Here are 10 point defects in crystals that contain oxygen with their distance to the site's neighbours, density of states near the Fermi level and change in volume per atom, calculated with PBEsol using VASP.

\begin{tabular}{lrrrrr}
\hline
crystal & crystal structure & defect & mean distance to neighbours (Å) & DOS within 0.4 eV of the Fermi level (states/eV per atom) & change in volume (\%) \\
\hline
LiInO & P4/mmm & 12.5\% Mg, −1.5\% biaxial strain in the (001) plane & 2.0300 & 0.130 & 2.281 \\
KSrNbPO6 & F-43m & Sc-doped, cell of 40 atoms & 2.1014 & 0.264 & 0.241 \\
ZrTiNO & R3m & 14.3\% Nb & 2.2456 & 0.393 & 0.650 \\
BaSrNb2O6 & Fm-3m & H-doped, cell of 30 atoms & 2.0242 & 0.296 & -0.078 \\
IrRuO4 & P-42\_1m & Al-doped, cell of 24 atoms & 1.9118 & 0.483 & -1.440 \\
CuO & P4\_2/mmc & H-doped, cell of 32 atoms & 1.7935 & 0.519 & -1.435 \\
AgO & P4\_2/mmc & 6.25\% N & 2.0639 & 0.468 & -0.554 \\
BeCu3O4 & P3m1 & 25\% N & 1.8749 & 0.608 & 2.824 \\
BaTi2As2O & P4/mmm & Cl-doped, cell of 24 atoms & 2.3588 & 0.648 & 3.377 \\
LaCoO3 & R-3c & Sn-doped, cell of 40 atoms & 2.0361 & 0.477 & 4.305 \\
\hline
\end{tabular}

Cl-doped BaTi2As2O has the highest density of states near the Fermi level in the table, at 0.648 states/eV per atom, and LiInO with 12.5% Mg the lowest, at 0.130 states/eV per atom. No clear link shows up between the distance to the site's neighbours and the density of states near the Fermi level in this set. With 2.0300 Å for LiInO with 12.5% Mg and 2.0361 Å for Sn-doped LaCoO3, the distance to the site's neighbours is close, but the density of states near the Fermi level comes out at 0.130 states/eV per atom and 0.477 states/eV per atom respectively.